Each row gives Debye temperature and maximum zone-centre phonon frequency without LO shift for one of 10 crystals of space group Amm2. The numbers were calculated with PET-OMAD-S, using UPET 0.3.1. Not every crystal here is known to be makeable. Calculations like these cannot settle that. Some exist only on paper.

```
crystal,elastic Debye temperature (K),"max. phonon at Γ, no LO shift (cm⁻¹)"
HfTaNb4N6,587.84,649.7
WMoSi2Ge2,538.12,362.1
W2Si3Ge,535.79,402.6
Ti2VPd3Ge3,370.21,269.8
Ta3WMo2,272.14,233.3
Ca2GaIn,259.39,194.9
Ca2SnSb,225.17,195.7
Ca2InSb,222.05,174.0
La2Hg3Pt3,160.88,142.3
Ag7Au2Sn3,113.95,162.4
```

In this table, maximum zone-centre phonon frequency without LO shift and Debye temperature tend to rise together. The tendency does not hold for W2Si3Ge compared with WMoSi2Ge2. W2Si3Ge has the higher maximum zone-centre phonon frequency without LO shift, 402.6 cm⁻¹ against 362.1 cm⁻¹. Its Debye temperature of 535.79 K is still lower than the 538.12 K of WMoSi2Ge2. The maximum zone-centre phonon frequency without LO shift ranges from 142.3 cm⁻¹ for La2Hg3Pt3 to 649.7 cm⁻¹ for HfTaNb4N6.